Table of substitution energy and maximum gap near the Fermi level: gold-doped crystals

The following table holds 15 gold-doped crystals together with their substitution energy and maximum gap near the Fermi level, all calculated by me with PBEsol in VASP.

```
crystal     crystal structure                      defect  substitution energy (eV)  max. gap near the Fermi level (eV)
CdGeP2                  I-42d  Au-doped, cell of 32 atoms                      0.66                               0.622
Cu2ZnSnSe4              I-42m  Au-doped, cell of 32 atoms                      0.72                               0.209
Mg2HgTe2Se              I-4m2  Au-doped, cell of 30 atoms                      0.97                               0.598
AgCl                rock salt  Au-doped, cell of 32 atoms                      1.11                               0.349
ZnCd3Te4                P-43m  Au-doped, cell of 32 atoms                      1.28                               0.541
ZnPdP4                     Pc  Au-doped, cell of 24 atoms                      1.42                               0.544
MgPbSeS                   R3m  Au-doped, cell of 28 atoms                      1.92                               0.790
Zn2CdSeS2                P3m1  Au-doped, cell of 24 atoms                      2.32                               0.911
PtN2                     Pa-3  Au-doped, cell of 24 atoms                      2.80                               0.766
MgSe              zinc blende  Au-doped, cell of 54 atoms                      3.68                               1.775
SiC                    P6_3mc  Au-doped, cell of 32 atoms                      5.82                               0.707
MgSiN2                   R-3m  Au-doped, cell of 28 atoms                      6.67                               2.351
BeF2                   P6_222  Au-doped, cell of 27 atoms                      8.22                               2.766
Rb2MgF4                I4/mmm  Au-doped, cell of 35 atoms                      8.95                               2.788
Si2N2O                 Cmc2_1  Au-doped, cell of 40 atoms                      9.97                               3.322
```

I find the largest maximum gap near the Fermi level for Au-doped Si2N2O (3.322 eV) and the smallest for Au-doped Cu2ZnSnSe4 (0.209 eV). In most cases, the crystal with the larger maximum gap near the Fermi level also has the higher substitution energy. I note an exception in Au-doped CdGeP2 and Au-doped AgCl: Au-doped CdGeP2 has the larger maximum gap near the Fermi level (0.622 eV, against 0.349 eV for Au-doped AgCl), while its substitution energy of 0.66 eV is lower than the 1.11 eV of Au-doped AgCl. All defects here are neutral. Their energies refer to atoms exchanged with the pure elements.